# Distance to the site's neighbours and change in volume per atom of point defects in crystals that contain selenium

We have now calculated the distance to the site's neighbours and change in volume per atom for 18 point defects in crystals that contain selenium, using PBE+D3(BJ) in VASP 6.6.1, and the results are collected in the table.

\begin{tabular}{lrrrr}
\hline
crystal & crystal structure & defect & mean distance to neighbours (Å) & change in volume (\%) \\
\hline
LaCuBi2Se5 & P3m1 & Sb-doped, cell of 36 atoms & 2.996 & -0.1 \\
GaInSeS & Cm & Sb-doped, cell of 36 atoms & 2.812 & 1.4 \\
Sb4SeS5 & Cm & Sn-doped, cell of 30 atoms & 2.792 & -0.5 \\
HfSnSe3S & P3m1 & Cl-doped, cell of 24 atoms & 2.783 & 1.5 \\
TaWMo2Se8 & P-6m2 & 25\% Sb & 2.772 & 2.9 \\
Mo2Se3S & P3m1 & 12.5\% In, −0.75\% biaxial strain in the (0001) plane & 2.709 & 1.7 \\
W4Se7S & P3m1 & Ga-doped, cell of 36 atoms & 2.611 & 1.2 \\
Sn2Se3S & P-3m1 & 8.33\% Nb & 2.609 & -0.5 \\
Mo2TeSe3 & P3m1 & 16.7\% Cl & 2.573 & -0.5 \\
Hf3TeSe3S2 & P3m1 & P-doped, cell of 36 atoms & 2.554 & -1.0 \\
TiMoSe4 & P-6m2 & As-doped, cell of 24 atoms & 2.545 & -0.7 \\
HfSeS & P3m1 & V-doped, cell of 27 atoms & 2.493 & -2.5 \\
PtSn2Se4S2 & Cm & P-doped, cell of 27 atoms & 2.479 & -2.9 \\
TaWTe2Se2 & P3m1 & P-doped, cell of 24 atoms & 2.451 & -1.7 \\
NbSeS & P-6m2 & Mo-doped, cell of 24 atoms & 2.436 & -1.1 \\
WMo3SeS7 & P3m1 & 11.1\% Re & 2.386 & -0.3 \\
Ga3InTeSe3 & P3m1 & P-doped, −0.75\% biaxial strain in the (0001) plane, cell of 32 atoms & 2.318 & -2.2 \\
MoSeS & P-3m1 & 25\% N, −3\% biaxial strain in the (0001) plane & 2.040 & -3.8 \\
\hline
\end{tabular}

The change in volume per atom is largest for TaWMo2Se8 with 25% Sb and smallest for MoSeS with 25% N, with values of 2.9 % and −3.8 %. Where the change in volume per atom is larger, the distance to the site's neighbours is usually larger too. Compare WMo3SeS7 with 11.1% Re with P-doped Hf3TeSe3S2. The change in volume per atom is larger for WMo3SeS7 with 11.1% Re (−0.3 % against −1.0 %), but the distance to the site's neighbours of WMo3SeS7 with 11.1% Re is smaller (2.386 Å against 2.554 Å).